# Table of density and volume per atom for crystals of space group R3m

We calculated the density and volume per atom of 7 crystals of space group R3m. The method was PET-MAD-S 1.6, and the program was UPET. The results are in the table. Unlike the other columns, the mean atomic mass was not computed. It was derived from the formula.

\begin{tabular}{lrrr}
\hline
crystal & density (g/cm³) & volume per atom (Å³) & mean atomic mass (u) \\
\hline
TiSiC2 & 3.56 & 11.67 & 25.0 \\
TaVSiC & 8.93 & 12.64 & 68.0 \\
Zn3Cd2SeS4 & 4.65 & 22.45 & 62.8 \\
Sn4SeS7 & 4.49 & 24.01 & 64.9 \\
Ga2In2SbP3 & 4.86 & 24.93 & 73.0 \\
Hg2AsF & 8.22 & 25.00 & 123.8 \\
Mg3Cd4Te6Se & 4.82 & 33.62 & 97.7 \\
\hline
\end{tabular}

We saw a tendency in the table. Where the mean atomic mass was higher, the density was mostly higher too. An exception appeared with Mg3Cd4Te6Se. Its mean atomic mass of 97.7 u exceeded the 68.0 u of TaVSiC. Its density of 4.82 g/cm³ was nonetheless lower than that of TaVSiC, which was 8.93 g/cm³. The volume per atom of Mg3Cd4Te6Se was 33.62 Å³. For TaVSiC it was 12.64 Å³. That difference explained the result. Mg3Cd4Te6Se had the heavier atoms but was still the less dense of the two, because density is mass per atom over volume per atom. The 3 crystals that contain selenium had a mean density of 4.65 g/cm³. The others averaged 6.39 g/cm³. The density ranged from 3.56 g/cm³ for TiSiC2 to 8.93 g/cm³ for TaVSiC. These were calculated crystals. The calculations did not show that all can be made, and some exist only on paper.